The values in the table are computed ones: the work function, density of states near the Fermi level, mean nearest-neighbour distance and surface energy of 12 films that contain nickel, from AM05 runs in SIESTA.

| crystal | crystal structure | film | work function (eV) | DOS within 0.2 eV of the Fermi level (states/eV per atom) | mean nearest-neighbour distance (Å) | surface energy (J/m²) |
|---|---|---|---|---|---|---|
| NiCuSb2(10-10) | P-3m1 | 7.0 Å | 4.5 | 0.6 | 2.51 | 0.9 |
| InNi2Sb(100) | Pmn2_1 | 3.8 Å | 4.1 | 0.8 | 2.49 | 1.2 |
| NiSi(001) | P2_13 | 11.3 Å | 4.6 | 0.4 | 2.31 | 1.3 |
| Al3Ni2(0001) | R-3m | 9.9 Å | 4.1 | 0.5 | 2.49 | 1.3 |
| NiCu2Sn(010) | P2_1/m | 6.4 Å | 4.5 | 0.5 | 2.55 | 1.5 |
| LaNi2Ge2(100) | I4/mmm | 6.2 Å | 3.5 | 0.7 | 2.46 | 1.6 |
| Y2AlNi2(100) | Immm | 6.2 Å | 3.0 | 0.9 | 2.54 | 1.7 |
| MnCoNiPd(110) | Pmm2 | 8.6 Å | 4.6 | 1.0 | 2.43 | 2.1 |
| NiCu3(111) | Cu3Au type | 8.2 Å | 4.8 | 0.5 | 2.46 | 2.2 |
| FeNi(110) | P4/mmm | 7.0 Å | 4.3 | 1.1 | 2.43 | 3.0 |
| NiRu(110) | P4/mmm | 10.9 Å | 4.7 | 1.6 | 2.50 | 3.1 |
| NiRu2(11-20) | P-3m1 | 3.9 Å | 3.9 | 1.4 | 2.43 | 3.1 |

The work function spans the range from 3.0 eV for Y2AlNi2(100) to 4.8 eV for NiCu3(111). In this table the density of states near the Fermi level and the work function show no clear relation to each other. The 3 crystals that contain copper have a mean work function of 4.6 eV, the others one of 4.1 eV.